Below are 6 crystals of space group Pnma with their effective electron mass, density and mean nearest-neighbour distance. The values come from calculations with rev-vdW-DF2, run in CP2K. The column for mean atomic mass follows directly from each formula.

| crystal | mean atomic mass (u) | electron mass (mₑ) | density (g/cm³) | mean nearest-neighbour distance (Å) |
|---|---|---|---|---|
| MoO3 | 36 | 0.93 | 4.6 | 1.78 |
| SrZrO3 | 45 | 0.68 | 5.3 | 2.20 |
| PbH3F | 46 | 0.53 | 4.7 | 1.88 |
| SbSI | 94 | 0.33 | 5.1 | 2.74 |
| BiSeI | 138 | 0.27 | 6.7 | 2.95 |
| GeSe | 76 | 0.25 | 5.2 | 2.60 |

- Crystals with a larger effective electron mass mostly have a lower mean atomic mass.
- Compare SbSI and GeSe. SbSI has a larger effective electron mass, 0.33 mₑ against 0.25 mₑ. Yet its mean atomic mass is higher, 94 u against 76 u.
- The effective electron mass ranges from 0.25 mₑ for GeSe to 0.93 mₑ for MoO3.